The table lists the maximum atomic spin moment, work function and density of states near the Fermi level of 9 films that contain cobalt, calculated with LDA in SIESTA. These calculations start from structures that had already been relaxed with PBEsol.

| crystal | crystal structure | film | max. spin moment of an atom (μB) | work function (eV) | DOS within 0.2 eV of the Fermi level (states/eV per atom) |
|---|---|---|---|---|---|
| CoNi3(0001) | P6_3/mmc | 6.0 Å | 1.75 | 5.322 | 1.538 |
| CoNiSi2(110) | Pmm2 | 4.3 Å | 0.00 | 5.048 | 0.771 |
| AlCo2Rh(110) | Pmmm | 8.4 Å | 1.37 | 4.965 | 1.316 |
| CoMoSi(110) | half-Heusler | 5.8 Å | 0.00 | 4.767 | 0.632 |
| FeCo2Ni(110) | P4/mmm | 3.5 Å | 2.94 | 4.723 | 1.494 |
| Co2Sb(100) | P4/nmm | 9.3 Å | 1.48 | 4.563 | 1.429 |
| Co3Pd(100) | Imm2 | 6.4 Å | 1.98 | 4.507 | 1.388 |
| Co3B(010) | Pnma | 9.8 Å | 1.37 | 4.096 | 1.254 |
| TiCo2Sn(110) | Heusler | 4.2 Å | 0.00 | 4.049 | 1.003 |

On the whole, the density of states near the Fermi level tends to be higher where the maximum atomic spin moment is larger. FeCo2Ni(110) and CoNi3(0001) run against this trend. The maximum atomic spin moment of FeCo2Ni(110) is larger (2.94 μB versus 1.75 μB), while its density of states near the Fermi level is lower (1.494 states/eV per atom versus 1.538 states/eV per atom).